## Table of work function, mean nearest-neighbour distance and surface energy for films with (11-20) faces that contain carbon

I used the unnamed code with r2SCAN to calculate the work function, mean nearest-neighbour distance and surface energy of 13 films with (11-20) faces that contain carbon. The table collects the results.

| crystal | crystal structure | film | work function (eV) | mean nearest-neighbour distance (Å) | surface energy (J/m²) |
|---|---|---|---|---|---|
| Zr2TaSiC4(11-20) | P3m1 | 8.5 Å | 3.19 | 2.01 | 1.56 |
| MoSiC2(11-20) | P6_3mc | 7.8 Å | 4.59 | 1.88 | 1.96 |
| TiWC2(11-20) | P-6m2 | 5.4 Å | 4.31 | 2.02 | 2.39 |
| TaNbC2(11-20) | P-6m2 | 7.3 Å | 4.12 | 2.08 | 2.48 |
| NbVC2(11-20) | P-6m2 | 8.8 Å | 3.64 | 2.04 | 2.51 |
| TiNbCN(11-20) | R3m | 9.2 Å | 3.48 | 2.07 | 2.96 |
| TiNb3C2N2(11-20) | P-6m2 | 4.6 Å | 3.82 | 2.02 | 3.01 |
| Nb4C3(11-20) | R-3m | 4.7 Å | 3.62 | 2.07 | 3.18 |
| Nb3VC2(11-20) | P3m1 | 6.2 Å | 3.28 | 2.06 | 3.21 |
| ZrHfCN(11-20) | R3m | 9.8 Å | 3.04 | 2.20 | 3.32 |
| TiW2CN2(11-20) | P-6m2 | 4.3 Å | 4.20 | 2.04 | 3.52 |
| MoC(11-20) | WC type | 7.3 Å | 4.24 | 2.11 | 3.56 |
| TaWC(11-20) | P3m1 | 4.6 Å | 3.76 | 2.08 | 3.56 |

No crystal here has a mean nearest-neighbour distance above that of ZrHfCN(11-20) (2.20 Å) or below that of MoSiC2(11-20) (1.88 Å). The surface energy tends to grow with the mean nearest-neighbour distance, with some exceptions. One deviation concerns TaNbC2(11-20) and TiW2CN2(11-20): with 2.08 Å against 2.04 Å, TaNbC2(11-20) has the larger mean nearest-neighbour distance, yet its surface energy, 2.48 J/m², is lower than the 3.52 J/m² of TiW2CN2(11-20). The tendency likewise fails for ZrHfCN(11-20) and TaWC(11-20). With 2.20 Å, ZrHfCN(11-20) has the larger mean nearest-neighbour distance of the two (TaWC(11-20): 2.08 Å), and still its surface energy of 3.32 J/m² is lower than the 3.56 J/m² of TaWC(11-20). I would point to Zr2TaSiC4(11-20) and TiNb3C2N2(11-20), whose mean nearest-neighbour distance is 2.01 Å and 2.02 Å, nearly the same, while the surface energy is 1.56 J/m² for Zr2TaSiC4(11-20) and 3.01 J/m² for TiNb3C2N2(11-20).